**Calculated band gaps for crystals of space group Cc**

Here are 10 crystals of space group Cc with their band gaps. The values come from PBE calculations run in Quantum ESPRESSO. For the geometries, I used structures that had already been relaxed with PBEsol, a different method. The mean atomic mass is taken from the formula, not from any of the calculations.

| crystal | mean atomic mass (u) | band gap (eV) |
|---|---|---|
| SiCO4 | 17.35 | 6.85 |
| Si2CSO | 23.25 | 2.72 |
| Mg2SiGeO6 | 24.53 | 3.69 |
| TiSiP2O | 30.78 | 0.00 |
| Al3AsP2 | 36.30 | 1.50 |
| Sr2SeSO2 | 53.04 | 1.21 |
| Ga3AsP2 | 57.67 | 1.41 |
| LiSbSeS | 59.93 | 0.00 |
| GaIn2As3 | 87.35 | 0.00 |
| GaAgTeSe | 96.04 | 0.31 |

As a rule, a higher mean atomic mass goes along with a smaller band gap in this table, though it doesn't hold for every pair. It doesn't hold for Ga3AsP2 and TiSiP2O. With 57.67 u against 30.78 u, Ga3AsP2 has the higher mean atomic mass of the two, yet its band gap (1.41 eV) is larger than that of TiSiP2O (0.00 eV). The 4 crystals that contain silicon have a mean band gap of 3.31 eV. The rest come to 0.74 eV.

Keep in mind that calculations like these don't tell you whether all of these crystals can actually be made. Some of them exist only on paper.